Calculated maximum gap near the Fermi level and maximum atomic spin moment of point defects in crystals that contain oxygen

This page collects maximum gap near the Fermi level and maximum atomic spin moment for 19 point defects in crystals that contain oxygen. All values come from HSE06 calculations in VASP 6.6.1. All structures come from a prior relaxation with PBEsol.

| crystal | crystal structure | defect | max. gap near the Fermi level (eV) | max. spin moment of an atom (μB) |
|---|---|---|---|---|
| SiO2 | Ima2 | 12.5% N | 3.6 | 0.6 |
| ZrHfSi2O8 | I-4m2 | Si vacancy (site 2 of 2), cell of 35 atoms | 3.2 | 0.8 |
| ZrHfO4 | P-4m2 | Cu-doped, cell of 24 atoms | 3.8 | 0.3 |
| NiO | R-3m | Rh-doped, cell of 28 atoms | 2.2 | 1.7 |
| GaInCu2O4 | P-3m1 | Hg-doped, cell of 32 atoms | 1.2 | 0.1 |
| SiCO4 | P2_1 | Ga-doped, cell of 24 atoms | 6.3 | 0.5 |
| AlGaO3 | – | Zn-doped, sheet, cell of 35 atoms | 3.4 | 0.2 |
| LiBrO4 | – | Se-doped, sheet, cell of 24 atoms | 4.2 | 0.2 |
| TiO2 | I4_1/amd | Lu-doped, cell of 30 atoms | 3.1 | 0.2 |
| BaTiO3 | Amm2 | O vacancy (next to 1 Ti), cell of 29 atoms | 2.7 | 0.3 |
| HfWO5 | Pmm2 | 5% N | 0.9 | 0.2 |
| GeO2 | P4_12_12 | 25% Ga | 4.2 | 0.2 |
| ZnO | I4/mmm | 25% Fe, −0.8% biaxial strain in the (001) plane | 0.6 | 3.7 |
| LaLuSi2O7 | C2 | 25% Al | 5.5 | 0.5 |
| LiTaO3 | R3c | Rh-doped, cell of 40 atoms | 2.5 | 1.7 |
| Al2CoO4 | spinel | Co-on-Al antisite, cell of 28 atoms | 3.5 | 2.7 |
| HfSnO4 | Cmmm | Sn vacancy, cell of 23 atoms | 2.1 | 0.7 |
| Hf2SiGeO8 | I-4 | Hf vacancy (site 1 of 2), cell of 23 atoms | 4.4 | 0.4 |
| ZrO2 | Ccce | Nb-doped, +2% biaxial strain in the (110) plane, cell of 24 atoms | 3.0 | 0.8 |

- At the top of the range for maximum gap near the Fermi level stands Ga-doped SiCO4 with 6.3 eV. At the bottom stands ZnO with 25% Fe with 0.6 eV.
- Sorting by maximum gap near the Fermi level does not bring the maximum atomic spin moment values into any clear order.
- For the 5 crystals that contain silicon, the mean maximum gap near the Fermi level is 4.6 eV. For all others it is 2.7 eV.